The maximum gap near the Fermi level and maximum atomic spin moment below are computed values. We got them with r2SCAN+rVV10 in the unnamed plane-wave code, for 9 point defects in crystals that contain fluorine. Structures first, then these numbers. The structures were relaxed with PBEsol.

```
crystal     crystal structure                                                             defect  max. gap near the Fermi level (eV)  max. spin moment of an atom (μB)
Nb2Ag2N3F3                 C2                                                             25% Co                                0.64                             1.773
Fe2TeSO8F2                 C2                                         Mg-doped, cell of 28 atoms                                0.68                             3.904
Na4CuPdF8                 P-1                          F vacancy (site 3 of 4), cell of 27 atoms                                0.91                             0.762
K2MnF4                 I4/mmm                                   H interstitial, cell of 29 atoms                                1.29                             4.160
MnNiF4                   Cmmm                                       Mn vacancy, cell of 23 atoms                                1.76                             4.080
PbClF                    Pmmn  Se-doped, −2% biaxial strain in the (100) plane, cell of 24 atoms                                2.56                             0.419
BaSrIClF2                  Pm                                                           12.5% Te                                2.92                             0.555
KBe2BO3F2                 R32                                        F vacancy, cell of 35 atoms                                4.91                             0.052
RbKAl2F8                 Cmmm                          F vacancy (site 1 of 3), cell of 23 atoms                                5.34                             0.051
```

Now compare the maximum gap near the Fermi level with the maximum atomic spin moment. A larger maximum gap near the Fermi level mostly comes with a smaller maximum atomic spin moment. Here's an exception. The maximum gap near the Fermi level of the H interstitial in K2MnF4, 1.29 eV, is larger than the 0.64 eV of Nb2Ag2N3F3 with 25% Co. Even so, the maximum atomic spin moment of the H interstitial in K2MnF4 is larger: 4.160 μB, where Nb2Ag2N3F3 with 25% Co has 1.773 μB. Another exception is the Mn vacancy in MnNiF4 and the F vacancy in Na4CuPdF8. Of the two, the Mn vacancy in MnNiF4 has the larger maximum gap near the Fermi level, 1.76 eV to 0.91 eV. Yet the maximum atomic spin moment of the Mn vacancy in MnNiF4 is larger, 4.080 μB to 0.762 μB.